# Calculated mean nearest-neighbour distance and surface energy for films that contain copper

This table covers 15 films that contain copper. It shows mean nearest-neighbour distance and surface energy. Each value is a PET-OMAD-S result from UPET.

```
crystal         crystal structure    film  mean nearest-neighbour distance (Å)  surface energy (J/m²)
Zr2CuOs(110)               P4/mmm   9.2 Å                                 2.70                  1.662
AlCuO2(10-10)            P6_3/mmc   4.9 Å                                 1.83                  0.974
AlInCu(110)          half-Heusler   4.3 Å                                 2.54                  0.987
Cu5Pt(001)                   P2/m  12.5 Å                                 2.52                  1.764
Cu3Sn(100)                   Pmmn   8.5 Å                                 2.59                  1.028
CuRu(10-10)                  R-3m   6.0 Å                                 2.50                  2.363
InCuO2(10-10)                R-3m   4.8 Å                                 1.87                  1.452
Ti2CuAg(110)                 P4mm   8.9 Å                                 2.60                  1.837
Cu2Pt(001)                 P2_1/m  12.8 Å                                 2.55                  1.434
Cu2AgSn2(100)                C2/m   3.9 Å                                 2.65                  0.756
ZnCu(110)               CsCl type  18.8 Å                                 2.51                  1.340
LuCuIN(11-20)                P3m1   7.4 Å                                 2.11                  0.676
GaCuSe2(110)                I-42d   8.0 Å                                 2.35                  0.390
CuAuSn2(11-20)               P312  11.0 Å                                 2.64                  0.753
CuScO2(11-20)            P6_3/mmc   8.1 Å                                 1.87                  1.110
```

At the top of the range is CuRu(10-10), with the highest surface energy: 2.363 J/m². At the bottom is GaCuSe2(110), with 0.390 J/m². In this table, mean nearest-neighbour distance and surface energy show no clear relation. Split the table in two. The 3 crystals that contain tin average 0.846 J/m² in surface energy, the others 1.332 J/m².